We calculate minimum direct gaps for 9 crystals that contain cadmium with HSE06, using the unnamed plane-wave code, and list them below. Structure relaxation precedes these calculations and uses r2SCAN. Mean atomic masses come from the chemical formulas, not from the calculations.

```
crystal               minimum direct gap (eV)  mean atomic mass (u)
Zn2CdHgTe4 (R3m)                        1.068                   119
ZnCd5Te6 (P3m1)                         1.552                   116
CdAg2GeTe4 (I-42m)                      0.530                   114
CdSnAsP (I2_12_12_1)                    0.697                    84
CdAg2SiSe4 (I-42m)                      1.429                    84
Zn2CdHgS4 (R3m)                         1.652                    72
GaIn3Cd2O8 (R-3m)                       2.599                    55
MgCdGe2P4 (I-4)                         2.178                    51
Cd2SiGeN4 (I-4)                         2.878                    48
```

Sorting by minimum direct gap roughly reverses the order by mean atomic mass: the larger the minimum direct gap, the lower the mean atomic mass, on the whole. Compare ZnCd5Te6 with CdSnAsP: the minimum direct gap of ZnCd5Te6 is larger at 1.552 eV (against 0.697 eV), but its mean atomic mass of 116 u is higher than the 84 u of CdSnAsP.